This table summarises the Young's modulus, elastic constant C11 and Poisson's ratio of 14 crystals that contain platinum. Each value comes from a MACE-MPA-0 calculation run in MACE. The calculations cannot confirm that all of these crystals can be made. Some have so far been described only on paper.

| crystal | structure | Young's modulus (GPa) | C11 (GPa) | Poisson's ratio |
|---|---|---|---|---|
| NiPtIr6 | P-6m2 | 318.45 | 561.9 | 0.337 |
| Ta3Pt | Pm-3n | 282.92 | 493.6 | 0.345 |
| Pt3Ir5Si4 | P3m1 | 169.45 | 348.9 | 0.353 |
| Fe3Co2Pt7 | P-4m2 | 270.53 | 334.9 | 0.311 |
| MnFe7Ni5Pt | P4mm | 222.24 | 318.0 | 0.288 |
| FeCo3Pt4 | P-4m2 | 249.20 | 317.4 | 0.325 |
| MnNi9PtRu | P4mm | 244.98 | 289.3 | 0.300 |
| NbPt2 | I4/mmm | 132.73 | 269.6 | 0.409 |
| PdPt3Si4 | I4mm | 183.52 | 265.0 | 0.333 |
| CoNi2Pt3Si3 | P3m1 | 55.80 | 254.9 | 0.444 |
| Al3Pd3PtGe | R3 | 146.52 | 207.5 | 0.326 |
| TiAlCuPt | F-43m | 102.91 | 171.7 | 0.395 |
| Zn3Pt | P-6m2 | 93.46 | 129.1 | 0.331 |
| HgPt2Te3 | P-3m1 | 28.17 | 95.7 | 0.408 |

- At 318.45 GPa, the Young's modulus of NiPtIr6 is the highest in the set. At the other end, HgPt2Te3 has a Young's modulus of 28.17 GPa.
- There is a broad tendency for a higher elastic constant C11 to go with a higher Young's modulus.
- For Pt3Ir5Si4 and FeCo3Pt4 the pattern is reversed: Pt3Ir5Si4 has the higher elastic constant C11 (348.9 GPa vs 317.4 GPa) but the lower Young's modulus (169.45 GPa vs 249.20 GPa).
- Another such case is CoNi2Pt3Si3. Its elastic constant C11 is higher than that of TiAlCuPt (254.9 GPa and 171.7 GPa respectively), yet its Young's modulus is lower (55.80 GPa as opposed to 102.91 GPa).
- The mean Young's modulus is 247.32 GPa among the 3 crystals that contain iron and 159.90 GPa among the rest.